Using Quantum ESPRESSO 7.5, the Drude plasma energy and density of the 8 crystals of the Cu3Au type that contain palladium collected in this table were computed with PBE.

```
crystal,Drude plasma energy (eV),density (g/cm³)
Pd3Rh,7.22,11.7
Pd3Ir,7.51,14.1
Co3Pd,6.60,9.6
CoPd3,6.00,10.8
TiPd3,2.54,10.1
CuPd3,6.48,10.9
LaPd3,4.46,10.0
PdIr3,8.03,19.3
```

In most cases, a higher Drude plasma energy goes together with a higher density. This does not hold for Co3Pd compared with CoPd3. With a higher Drude plasma energy, 6.60 eV versus 6.00 eV, Co3Pd nonetheless has a lower density, 9.6 g/cm³ versus 10.8 g/cm³. Among these crystals, PdIr3 has the highest density, 19.3 g/cm³, and Co3Pd the lowest density, 9.6 g/cm³. The densities given here are likely slightly too low, since PBE usually gives volumes slightly larger than measured.